### Computed maximum zone-centre phonon frequency without LO shift, formation energy and volume per atom for crystals that contain tellurium

For 14 crystals that contain tellurium, the table gives the maximum zone-centre phonon frequency without LO shift, formation energy and volume per atom. The calculations used r2SCAN+D3(BJ) as implemented in the unnamed plane-wave code. Calculations of this kind do not establish that all these crystals can be made. Some of them exist only on paper.

| crystal | structure | max. phonon at Γ, no LO shift (cm⁻¹) | formation energy (eV/atom) | volume per atom (Å³) |
|---|---|---|---|---|
| HfTiTe6 | Pm | 256.4 | -0.6477 | 28.1 |
| WMoTe2Se2 | P-6m2 | 342.1 | -0.3878 | 22.8 |
| SrPtTeO6 | P312 | 681.6 | -1.5977 | 14.1 |
| As2TeH4C | P2_1/c | 2197.0 | 0.5104 | 19.4 |
| As3PTe6 | Pm | 266.2 | 0.0563 | 28.1 |
| Al4TeSeS2 | P3m1 | 470.9 | -0.7818 | 24.7 |
| Cd4Hg2Te3Se3 | P3m1 | 193.6 | -0.4716 | 31.6 |
| AsTeS2 | P1 | 374.2 | -0.1035 | 29.4 |
| BiTeBr | P6_3mc | 167.5 | -0.6435 | 35.3 |
| Hg3TeS2 | I-4m2 | 250.5 | -0.2097 | 28.5 |
| SiTe2 | Ibam | 413.4 | -0.0515 | 34.7 |
| BiTeI | P6_3mc | 156.9 | -0.5330 | 38.7 |
| MoTeSe | P-6m2 | 342.1 | -0.4956 | 22.8 |
| CeTeO | half-Heusler | 187.5 | -1.3514 | 24.9 |

- Of all entries, As2TeH4C has the highest formation energy (0.5104 eV/atom). SrPtTeO6 has the lowest (-1.5977 eV/atom).
- The formation energy shows no clear trend with the maximum zone-centre phonon frequency without LO shift.
- The 3 crystals that contain arsenic have a mean formation energy of 0.1544 eV/atom. The others have a mean of -0.6519 eV/atom.